The values in the table below are the ionisation energy, surface energy and band gap of 10 films with (100) faces, calculated with r2SCAN using VASP.

| crystal | crystal structure | film | ionisation energy (eV) | surface energy (J/m²) | band gap (eV) |
|---|---|---|---|---|---|
| Ga5As2P3(100) | C2 | 4.4 Å | 4.918 | 1.39 | 0.294 |
| Ga2In3As5(100) | Imm2 | 6.3 Å | 5.214 | 0.65 | 0.732 |
| CsAuBr3(100) | I4/mmm | 3.8 Å | 5.892 | 0.14 | 0.734 |
| AlInAs2(100) | Pmn2_1 | 6.2 Å | 5.476 | 0.74 | 0.908 |
| GaInAs2(100) | Pmn2_1 | 16.5 Å | 5.114 | 0.50 | 1.034 |
| TaNO(100) | P2_1/c | 4.9 Å | 6.884 | 1.34 | 1.488 |
| TiO2(100) | rutile | 11.5 Å | 7.969 | 1.00 | 2.459 |
| ThSO(100) | P4/nmm | 7.9 Å | 5.193 | 1.11 | 2.601 |
| ThHfSi2O8(100) | I-4m2 | 3.4 Å | 7.265 | 1.02 | 4.231 |
| SiO2(100) | P4_12_12 | 5.0 Å | 8.931 | 0.82 | 6.627 |

The band gap follows the ionisation energy fairly well, in the sense that crystals whose ionisation energy is higher mostly have a larger band gap too. CsAuBr3(100) and ThSO(100) go against the trend. With an ionisation energy of 5.892 eV, CsAuBr3(100) lies above ThSO(100) at 5.193 eV, while its band gap is smaller, at 0.734 eV against 2.601 eV. Averaged over the 5 crystals that contain oxygen, the band gap is 3.481 eV, compared with 0.740 eV for the rest. SiO2(100) comes out with the largest band gap in the table (6.627 eV), and Ga5As2P3(100) with the smallest band gap (0.294 eV).